On the density, transverse speed of sound and elastic constant C13 of crystals of two elements

This section turns to 12 crystals of two elements, whose density, transverse speed of sound and elastic constant C13 were computed with PBEsol as implemented in the unnamed code and are listed in the table that follows.

```
crystal          density (g/cm³)  transverse speed of sound (km/s)  C13 (GPa)
OsB2 (P6_3/mmc)            13.11                              3.87      239.0
Ta3Mo2 (R-3m)              14.71                              2.45      188.2
Ta3W (P4/mmm)              17.70                              2.04      184.8
FeNi (P4/mmm)               8.84                              3.45      164.3
CoCu2 (I4/mmm)              9.34                              2.67      154.3
LiAu8 (I4/mmm)             17.66                              1.25      142.5
VCu3 (P4/mmm)               8.58                              2.66      142.5
Al5Fe3 (P4/mmm)             5.13                              4.59      112.3
TaSi2 (P6_222)              9.18                              4.07       91.8
TiCu2 (P6/mmm)              7.59                              2.93       82.9
Si11Pb (P3m1)               3.36                              3.52       49.8
MgTe (R3m)                  3.78                              1.73       25.8
```

The elastic constant C13 and the density broadly move together in this set, so that crystals with a higher elastic constant C13 mostly show a higher density as well. An exception can be seen in FeNi compared with LiAu8, since FeNi has a higher elastic constant C13 (164.3 GPa as opposed to 142.5 GPa) but a lower density (8.84 g/cm³ as opposed to 17.66 g/cm³). The highest elastic constant C13 in the table is found for OsB2, namely 239.0 GPa, and the lowest for MgTe, namely 25.8 GPa.